## Maximum zone-centre phonon frequency without LO shift and Fermi velocity for a set of crystals that contain indium

Calculations with r2SCAN, performed in the unnamed plane-wave code, yield the maximum zone-centre phonon frequency without LO shift and Fermi velocity of the 11 crystals that contain indium listed below.

| crystal | max. phonon at Γ, no LO shift (cm⁻¹) | mean Fermi velocity (×10⁵ m/s) |
|---|---|---|
| Al3In (I4/mmm) | 265.1 | 14.852 |
| In2SbN (P-4m2) | 390.8 | 4.553 |
| InSe (rock salt) | 91.9 | 8.456 |
| InCd3 (Cu3Au type) | 117.2 | 14.243 |
| In2Pd (antifluorite) | 150.1 | 12.274 |
| ScInTe2 (R-3m) | 236.5 | 2.449 |
| Al3In (Cu3Au type) | 260.4 | 13.230 |
| InCuPd2 (I4/mmm) | 199.9 | 10.688 |
| InAs (NiAs type) | 148.7 | 7.304 |
| InCu2Sn (P-6m2) | 221.1 | 11.217 |
| In2Rh (antifluorite) | 163.7 | 8.926 |

The Fermi velocity ranges from 2.449 ×10⁵ m/s for ScInTe2 to 14.852 ×10⁵ m/s for Al3In (I4/mmm). A relation between the Fermi velocity and the maximum zone-centre phonon frequency without LO shift is not apparent from these data.